The table lists the defect formation energy, density of states near the Fermi level and maximum shift of a host atom of 13 point defects in crystals that contain silicon. All values were calculated with r2SCAN in VASP.

| crystal | crystal structure | defect | defect formation energy (eV) | DOS within 0.4 eV of the Fermi level (states/eV per atom) | max. shift of a host atom (Å) |
|---|---|---|---|---|---|
| WSiC2 | R3m | W vacancy, cell of 27 atoms | 2.3 | 0.34 | 0.142 |
| Hf5Si2C3 | R-3m | Si vacancy, cell of 29 atoms | 2.2 | 0.31 | 0.074 |
| ZrWSi | P-62m | Zr-on-W antisite, cell of 27 atoms | -0.3 | 0.73 | 0.132 |
| WMoSi3Ge | P4mm | Ge-on-Mo antisite, cell of 24 atoms | 6.0 | 0.28 | 0.096 |
| Ti2TaNbSi4 | Pmmm | Ti vacancy (next to 8 Si and 4 Ta), cell of 31 atoms | 2.2 | 0.45 | 0.265 |
| MgIr2Si | Heusler | Ir-on-Mg antisite, cell of 32 atoms | 3.4 | 0.37 | 0.021 |
| PdPtSi2 | P2_1/m | Si vacancy (site 2 of 2), cell of 31 atoms | 0.6 | 0.22 | 0.162 |
| Si2Ge3Sn | P3m1 | Si-on-Ge antisite (next to 3 Si and 1 Sn), cell of 24 atoms | 0.1 | 0.06 | 0.041 |
| Ti5Nb3Si8 | Cmmm | Nb vacancy (next to 2 Nb, 8 Si and 2 Ti), cell of 31 atoms | 1.8 | 0.59 | 0.317 |
| CoNiSi4 | R-3m | Si-on-Ni antisite, cell of 24 atoms | 3.5 | 0.24 | 0.096 |
| TiNbW2Si4 | Pmm2 | Ti-on-W antisite (next to 4 Nb, 6 Si and 2 W), cell of 32 atoms | -1.4 | 0.41 | 0.060 |
| Si4Ge2SnC3 | P3m1 | Ge vacancy (3-fold site), cell of 29 atoms | -0.3 | 0.13 | 0.464 |
| TiIrSi2 | P2_1/m | Ti vacancy, cell of 31 atoms | 1.2 | 0.47 | 0.482 |

No clear relation between the defect formation energy and the maximum shift of a host atom is apparent in these data. We consider neutral defects only. The energies assume that atoms are exchanged with the pure elements.